Density, volume per atom and bulk modulus of crystals that contain lanthanum

I ran PBEsol calculations in the unnamed code for 20 crystals that contain lanthanum, and the table gives the resulting density, volume per atom and bulk modulus. The mean atomic mass did not need a calculation and simply followed from the chemical formula.

| crystal | density (g/cm³) | volume per atom (Å³) | bulk modulus (GPa) | mean atomic mass (u) |
|---|---|---|---|---|
| LaScAl2O6 (P-3m1) | 4.71 | 11.764 | 176.1 | 33.38 |
| La2YH6F3 (R-3m) | 3.73 | 15.922 | 63.4 | 35.81 |
| LaScO3 (P-6m2) | 4.22 | 18.264 | 116.3 | 46.37 |
| LaSbO3 (R3m) | 5.02 | 20.435 | 50.8 | 61.73 |
| La2O3 (P-3m1) | 6.78 | 15.963 | 123.5 | 65.16 |
| LaPd2Si3 (P6/mmm) | 7.14 | 16.902 | 132.8 | 72.67 |
| La2HfPbO6 (R-3) | 7.89 | 15.980 | 96.2 | 75.95 |
| LaN (wurtzite) | 5.96 | 21.305 | 91.6 | 76.46 |
| LaRu3B2 (P6/mmm) | 9.65 | 13.295 | 229.4 | 77.29 |
| LaZnSi (P6_3/mmc) | 5.92 | 21.727 | 84.2 | 77.46 |
| La2Al3In (Pmm2) | 5.39 | 24.296 | 65.0 | 78.93 |
| LaMg (CsCl type) | 4.55 | 29.805 | 36.6 | 81.61 |
| LaSnO (P4/nmm) | 6.68 | 22.660 | 67.0 | 91.21 |
| LaPd2Ge3 (P6/mmm) | 8.51 | 18.515 | 110.9 | 94.94 |
| La3GaO (Pm-3m) | 6.92 | 24.121 | 74.8 | 100.49 |
| La4Se3S (Pm-3m) | 6.44 | 26.590 | 80.4 | 103.08 |
| LaGa3Pt (I4mm) | 9.20 | 19.612 | 99.4 | 108.63 |
| La4O (Pm-3m) | 7.16 | 26.524 | 53.0 | 114.33 |
| La4Pt4BiSb3 (P-43m) | 10.13 | 26.087 | 93.6 | 159.19 |
| Ba3LaBi2 (Immm) | 6.64 | 40.367 | 27.9 | 161.48 |

There was a general tendency for a larger volume per atom to go with a higher mean atomic mass. One exception was La2Al3In: its volume per atom was larger than that of LaGa3Pt (24.296 Å³ against 19.612 Å³), yet its mean atomic mass was lower (78.93 u against 108.63 u). Ba3LaBi2 had the largest volume per atom in the table (40.367 Å³), and LaScAl2O6 had the smallest volume per atom (11.764 Å³).